**Computed density of states near the Fermi level, mean nearest-neighbour distance and minimum optical phonon frequency of crystals of space group R-3m**

Below are density of states near the Fermi level, mean nearest-neighbour distance and minimum optical phonon frequency of 11 crystals of space group R-3m. They come from r2SCAN calculations run in VASP.

| crystal | DOS within 0.2 eV of the Fermi level (states/eV per atom) | mean nearest-neighbour distance (Å) | min. optical phonon at Γ (cm⁻¹) |
|---|---|---|---|
| MgHf | 0.58 | 3.05 | 112.4 |
| MgTi | 0.75 | 2.92 | 126.2 |
| Au | 0.28 | 2.89 | 30.0 |
| PtIr | 1.26 | 2.75 | 110.4 |
| PtRu | 1.36 | 2.73 | 118.1 |
| Rh | 1.49 | 2.68 | 117.5 |
| Ta2Al3Co | 0.75 | 2.59 | 113.6 |
| Cu | 0.29 | 2.53 | 101.2 |
| NiPdO2 | 0.59 | 1.94 | 147.6 |
| CoPdO2 | 0.13 | 1.92 | 162.8 |
| CdGeN2 | 0.14 | 1.87 | 84.1 |

No clear pattern links the minimum optical phonon frequency to the density of states near the Fermi level in this set. Consider MgHf and PtIr. Their minimum optical phonon frequency is almost equal, at 112.4 cm⁻¹ and 110.4 cm⁻¹. Their density of states near the Fermi level is not, at 0.58 states/eV per atom and 1.26 states/eV per atom.